Maximum atomic spin moment, defect formation energy and gap between filled and empty levels of oxygen interstitials

Here we look at 6 oxygen interstitials. Their maximum atomic spin moment, defect formation energy and gap between filled and empty levels were calculated with PBEsol, using VASP, and are given in the table.

\begin{tabular}{lrrrrr}
\hline
crystal & crystal structure & defect & max. spin moment of an atom (μB) & defect formation energy (eV) & gap between filled and empty levels (eV) \\
\hline
MgNiO2 & R-3m & O interstitial, cell of 29 atoms & 1.52 & 2.057 & 0.622 \\
Ba3ZrTi2O9 & P-3m1 & O interstitial, cell of 31 atoms & 1.05 & 4.244 & 1.107 \\
BaNaZrNbO6 & F-43m & O interstitial, cell of 31 atoms & 1.12 & 2.876 & 0.667 \\
Ag5IO6 & R-3c & O interstitial, cell of 25 atoms & 0.53 & 1.295 & 0.000 \\
NiF2 & rutile & O interstitial, cell of 25 atoms & 1.60 & 2.643 & 1.001 \\
MnGeO3 & R-3 & O interstitial, cell of 41 atoms & 4.39 & 2.110 & 1.014 \\
\hline
\end{tabular}

Crystals with a higher defect formation energy mostly also have a larger gap between filled and empty levels. The O interstitial in BaNaZrNbO6 and the O interstitial in MnGeO3 depart from this pattern. The defect formation energy is higher for the O interstitial in BaNaZrNbO6 (2.876 eV) than for the O interstitial in MnGeO3 (2.110 eV), yet the gap between filled and empty levels of the O interstitial in BaNaZrNbO6, at 0.667 eV, is smaller than the 1.014 eV found for the O interstitial in MnGeO3. The O interstitial in Ba3ZrTi2O9 comes out with the highest defect formation energy in the table, 4.244 eV, while the O interstitial in Ag5IO6 has the lowest, 1.295 eV. Every defect is neutral, and the energies count atoms as coming from or going to the pure elements.